**Change in volume per atom, distance to the site's neighbours and density of states near the Fermi level of point defects in crystals that contain titanium**

Using the unnamed code with PBE, I obtained change in volume per atom, distance to the site's neighbours and density of states near the Fermi level for 6 point defects in crystals that contain titanium. These are listed in the table.

```
crystal      crystal structure                      defect  change in volume (%)  mean distance to neighbours (Å)  DOS within 0.4 eV of the Fermi level (states/eV per atom)
TiRuO4                    Cmmm                       25% N                  5.27                             2.06                                                       0.26
Ti3CN2                   P-3m1                     12.5% B                  1.36                             2.17                                                       0.32
Ti5SnN6                   C2/m  Pb-doped, cell of 24 atoms                 14.22                             2.67                                                       0.39
TiTaNbSi6                   P2  Ge-doped, cell of 36 atoms                  0.49                             2.72                                                       0.29
TiTaAl4                   Amm2   W-doped, cell of 36 atoms                 -0.55                             2.83                                                       0.46
Ti3Al2Mo3C4               P3m1                      25% Sn                  2.03                             3.00                                                       0.47
```

I find the largest distance to the site's neighbours for Ti3Al2Mo3C4 with 25% Sn (3.00 Å) and the smallest for TiRuO4 with 25% N (2.06 Å). Sorting by distance to the site's neighbours shows a tendency: the crystals with a larger distance to the site's neighbours mostly have a higher density of states near the Fermi level. An exception is Ge-doped TiTaNbSi6: its distance to the site's neighbours (2.72 Å) is larger than that of Ti3CN2 with 12.5% B (2.17 Å), yet its density of states near the Fermi level (0.29 states/eV per atom) is lower than that of Ti3CN2 with 12.5% B (0.32 states/eV per atom).